Using SevenNet 0.13.0 with SevenNet-l3i5, I obtained the maximum shift of a host atom and outward shift of the neighbours of 10 point defects in crystals that contain aluminium, listed in the table below.

| crystal | crystal structure | defect | max. shift of a host atom (Å) | mean outward shift of neighbours (Å) |
|---|---|---|---|---|
| Al4SbAs3 | Amm2 | Al vacancy (next to 4 As), cell of 31 atoms | 0.21 | -0.1 |
| AlGaInAs3 | P3m1 | As-on-In antisite, cell of 24 atoms | 0.10 | -0.1 |
| Al3Sb2As | P3m1 | Al-on-Sb antisite (site 1 of 4), cell of 48 atoms | 0.05 | 0.0 |
| AlGa2As3 | P3m1 | Ga-on-As antisite (next to 1 Al and 3 Ga), cell of 54 atoms | 0.04 | 0.0 |
| AlGa2AsP2 | P3m1 | P-on-Al antisite, cell of 24 atoms | 0.12 | 0.0 |
| TaNbAl6 | P4/mmm | Al-on-Ta antisite, cell of 32 atoms | 0.02 | 0.0 |
| AlCo | R-3m | Al-on-Co antisite, cell of 32 atoms | 0.13 | 0.0 |
| AlGa4Sb5 | Imm2 | Al-on-Ga antisite (site 1 of 2), cell of 30 atoms | 0.02 | 0.0 |
| InAlN2 | Cm | In vacancy (site 3 of 3), cell of 35 atoms | 0.21 | 0.1 |
| AlW2N | P6_3/mmc | W vacancy, cell of 31 atoms | 0.20 | 0.1 |

I could not identify a clear trend linking the outward shifts of the neighbours to the maximum shifts of a host atom in this set. Averaged over the 4 crystals that contain gallium, the maximum shift of a host atom is 0.07 Å. For the remaining crystals, the mean is 0.14 Å.